Computed minimum direct gaps of crystals that contain lead

We calculated the minimum direct gaps of 9 crystals that contain lead with PBEsol in Quantum ESPRESSO 7.5, and the table collects the results. Only the mean atomic mass is taken from the formula. The other values are calculated.

| crystal | structure | minimum direct gap (eV) | mean atomic mass (u) |
|---|---|---|---|
| MgPbS2 | P-4m2 | 1.780 | 73.91 |
| KTlPb2I6 | P4/mmm | 1.304 | 141.93 |
| Hg3Pb3Te4Se2 | P3m1 | 0.164 | 157.64 |
| CdPb3Te4 | R-3m | 0.649 | 155.55 |
| CdSnPbS3 | P3m1 | 0.359 | 89.08 |
| Hf2GePbO6 | P4/mmm | 1.873 | 73.28 |
| SnPb2TeSe2 | I4mm | 0.228 | 136.44 |
| NbPb2BiO6 | Pmm2 | 1.616 | 81.23 |
| Si3PbC4 | Cm | 1.567 | 42.44 |

The largest minimum direct gap belongs to Hf2GePbO6, at 1.873 eV. The smallest belongs to Hg3Pb3Te4Se2, at 0.164 eV. The mean atomic mass and the minimum direct gap tend to move in opposite directions: a higher mean atomic mass usually means a smaller minimum direct gap.

For MgPbS2 and Si3PbC4, the mean atomic mass is 73.91 u and 42.44 u, and the minimum direct gap is 1.780 eV and 1.567 eV. Here the crystal with the higher mean atomic mass has the larger minimum direct gap, against the tendency. Averaged over the 3 crystals that contain tellurium, the minimum direct gap is 0.347 eV. For the remaining crystals the mean is 1.417 eV.